The values in the following table are the volume per atom and density of 12 crystals that contain yttrium. I obtained them from PET-OMAD-S calculations carried out in UPET. The column of mean atomic mass needs no calculation, since the formula fixes it.

| crystal | structure | volume per atom (Å³) | mean atomic mass (u) | density (g/cm³) |
|---|---|---|---|---|
| YB12 | Fm-3m | 8.0 | 16.8 | 3.5 |
| YAl3 | Cu3Au type | 18.9 | 42.5 | 3.7 |
| La2Y2Si3 | P-6m2 | 30.5 | 77.1 | 4.2 |
| LaY2 | P-6m2 | 32.3 | 105.6 | 5.4 |
| Y4PS3 | Pm-3m | 20.7 | 60.3 | 4.8 |
| YTaO4 | Pmn2_1 | 21.7 | 55.6 | 4.3 |
| Y3Mg2Sn | P-3m1 | 25.7 | 72.3 | 4.7 |
| Y2AlGa3N6 | Cm | 13.0 | 41.5 | 5.3 |
| KYAl8 | C2/m | 20.9 | 34.4 | 2.7 |
| BaYCu2O5 | P4/mmm | 12.1 | 48.1 | 6.6 |
| Y10Si3Ge3 | P-62m | 24.1 | 74.5 | 5.1 |
| YOs2Si2 | I4/mmm | 16.4 | 105.1 | 10.6 |

Where one crystal has a higher mean atomic mass than another, its volume per atom is usually larger too. The tendency does not hold for YOs2Si2 and YTaO4: with 105.1 u the mean atomic mass of YOs2Si2 is higher than the 55.6 u of YTaO4, while the volume per atom of YOs2Si2, 16.4 Å³, is smaller than that of YTaO4, 21.7 Å³. I find the largest volume per atom for LaY2 and the smallest for YB12, at 32.3 Å³ and 8.0 Å³ respectively.